The table holds calculated volume per atom, density and lattice parameter b for 12 crystals of space group Pmma. The method was GFN1-xTB, and the program was tblite 0.8.0.

| crystal | volume per atom (Å³) | density (g/cm³) | b (Å) |
|---|---|---|---|
| SiC | 11.561 | 2.9 | 3.56 |
| GeC | 12.958 | 5.4 | 3.29 |
| Si3C | 16.640 | 2.4 | 3.48 |
| NbMoS4 | 16.936 | 5.2 | 3.23 |
| WMoS4 | 17.323 | 6.5 | 3.23 |
| WMoSe4 | 19.334 | 8.5 | 3.32 |
| Si3Ge | 22.477 | 2.9 | 4.01 |
| SiGe | 23.102 | 3.6 | 4.04 |
| Si4GeSn | 23.809 | 3.5 | 4.07 |
| Si2GeSn | 24.839 | 4.1 | 4.13 |
| SiGeSn | 25.717 | 4.7 | 4.17 |
| GeSn | 28.301 | 5.6 | 4.37 |

On average, the lattice parameter b is 4.19 Å for the crystals that contain tin, of which there are 4. It is 3.52 Å for the rest. There is a trend. A larger volume per atom tends to go with a larger lattice parameter b. Compare WMoS4 and SiC. The volume per atom is larger for WMoS4, 17.323 Å³ against 11.561 Å³. Still, the lattice parameter b of WMoS4 is smaller, 3.23 Å against 3.56 Å.